**Calculated band gaps of crystals that contain silicon**

The calculations cover 8 crystals that contain silicon. They were run with PBE0@PBE in GPAW. The table collects the resulting band gaps. Structure relaxation was done separately, with PBE+D3(BJ). The column for mean atomic mass comes from the chemical formula alone.

```
crystal  structure  band gap (eV)  mean atomic mass (u)
GeSiC2       P-6m2           2.74                  31.2
SiC3          Pmm2           2.10                  16.0
SiPbN2        P3m1           2.00                  65.8
SiSnS4        P2/m           2.00                  45.8
SiSeS         P3m1           1.97                  46.4
SiGeP2          Cm           1.33                  40.7
SiPbP2        P3m1           1.29                  74.3
SiGe5P6         Cm           1.24                  48.1
```

GeSiC2 has the largest band gap here, 2.74 eV. SiGe5P6 has the smallest, 1.24 eV. The mean atomic mass and the band gap tend to move in opposite directions. A higher mean atomic mass mostly comes with a smaller band gap.

SiPbN2 and SiGeP2 do not fit the tendency. SiPbN2 has a higher mean atomic mass (65.8 u, against 40.7 u for SiGeP2). Its band gap is larger all the same (2.00 eV, against 1.33 eV). The 3 crystals that contain phosphorus have a mean band gap of 1.29 eV. The others have a mean of 2.16 eV.